The table lists mean nearest-neighbour distance and density of states near the Fermi level for 16 crystals with the rock-salt structure. All values were calculated at the vdW-DF-cx level with SIESTA.

| crystal | mean nearest-neighbour distance (Å) | DOS within 0.2 eV of the Fermi level (states/eV per atom) |
|---|---|---|
| NaSi | 2.94 | 0.76 |
| CuSe | 2.57 | 0.54 |
| YBi | 3.13 | 0.15 |
| ScN | 2.24 | 0.03 |
| LuBi | 3.08 | 0.15 |
| TiC | 2.16 | 0.15 |
| YSe | 2.86 | 0.49 |
| HfC | 2.31 | 0.14 |
| TaC | 2.23 | 0.31 |
| CdTe | 3.02 | 0.42 |
| HfB | 2.40 | 0.54 |
| NbC | 2.23 | 0.37 |
| ZrN | 2.29 | 0.33 |
| LaTe | 3.21 | 0.66 |
| VN | 2.05 | 0.83 |
| LaSb | 3.24 | 0.15 |

In these crystals, density of states near the Fermi level and mean nearest-neighbour distance do not appear to be related in any clear way. Of all entries, LaSb has the largest mean nearest-neighbour distance, 3.24 Å. VN has the smallest one, 2.05 Å.